### The density of states near the Fermi level and work function of films with (100) faces

The entries of the following table give the density of states near the Fermi level and work function of 10 films with (100) faces, as computed with PBEsol in Quantum ESPRESSO. Before these calculations, the structures were relaxed with a different method, PBE.

```json
[
  {"crystal": "BaY2Si3(100)", "crystal structure": "–", "film": "8 Å, Y at the surface", "DOS within 0.2 eV of the Fermi level (states/eV per atom)": 1.08, "work function (eV)": 3.9},
  {"crystal": "IrO2(100)", "crystal structure": "–", "film": "11 Å, O at the surface", "DOS within 0.2 eV of the Fermi level (states/eV per atom)": 0.81, "work function (eV)": 6.2},
  {"crystal": "BaSr2Si3(100)", "crystal structure": "–", "film": "8 Å, Sr at the surface", "DOS within 0.2 eV of the Fermi level (states/eV per atom)": 0.76, "work function (eV)": 3.4},
  {"crystal": "Ir5S2O8(100)", "crystal structure": "–", "film": "11 Å, S at the surface", "DOS within 0.2 eV of the Fermi level (states/eV per atom)": 0.61, "work function (eV)": 5.4},
  {"crystal": "CoCuSi2(100)", "crystal structure": "Pmn2_1", "film": "10.2 Å", "DOS within 0.2 eV of the Fermi level (states/eV per atom)": 0.46, "work function (eV)": 4.7},
  {"crystal": "TiNbO4(100)", "crystal structure": "Cmmm", "film": "10.0 Å", "DOS within 0.2 eV of the Fermi level (states/eV per atom)": 0.46, "work function (eV)": 4.8},
  {"crystal": "MgZn(100)", "crystal structure": "–", "film": "8 Å, Mg at the surface", "DOS within 0.2 eV of the Fermi level (states/eV per atom)": 0.40, "work function (eV)": 3.5},
  {"crystal": "Pd2SiGe(100)", "crystal structure": "Pmn2_1", "film": "7.0 Å", "DOS within 0.2 eV of the Fermi level (states/eV per atom)": 0.37, "work function (eV)": 4.6},
  {"crystal": "Mg3Zn5In2(100)", "crystal structure": "–", "film": "8 Å, In at the surface", "DOS within 0.2 eV of the Fermi level (states/eV per atom)": 0.34, "work function (eV)": 4.1},
  {"crystal": "Ag3Sn(100)", "crystal structure": "–", "film": "7 Å, Ag at the surface", "DOS within 0.2 eV of the Fermi level (states/eV per atom)": 0.32, "work function (eV)": 4.5}
]
```

Of the crystals listed, BaY2Si3(100) has the highest density of states near the Fermi level (1.08 states/eV per atom), while the lowest density of states near the Fermi level belongs to Ag3Sn(100) (0.32 states/eV per atom). Within this set, the work function of a crystal gives little indication of its density of states near the Fermi level.